For 8 crystals that contain arsenic, the formation energy and minimum optical phonon frequency were calculated with MACE-MPA-0 using MACE, and the results are collected in the table below.

| crystal | structure | formation energy (eV/atom) | min. optical phonon at Γ (cm⁻¹) |
|---|---|---|---|
| MnCoSb2As2 | Pm | -0.15 | 94 |
| YScAs2 | P4/mmm | -1.42 | 83 |
| CuSnAs2 | I-42d | -0.03 | 66 |
| Al3Sb3AsP5 | Pmm2 | -0.08 | 26 |
| TbSnAs | P-6m2 | -0.51 | 15 |
| Zn2AsBr | R-3m | -0.28 | -65 |
| Li3Ag3AsN | P3m1 | 0.03 | -121 |
| PbSb2As2O9 | I4/mmm | -1.24 | -267 |

The minimum optical phonon frequency does not appear to follow the formation energy in any consistent way across this set of crystals. The highest formation energy in the table belongs to Li3Ag3AsN, at 0.03 eV/atom, while the lowest is that of YScAs2, at -1.42 eV/atom. It should be borne in mind that a negative frequency in the table stands for an imaginary one, and that an imaginary frequency means the structure is not stable in the form considered.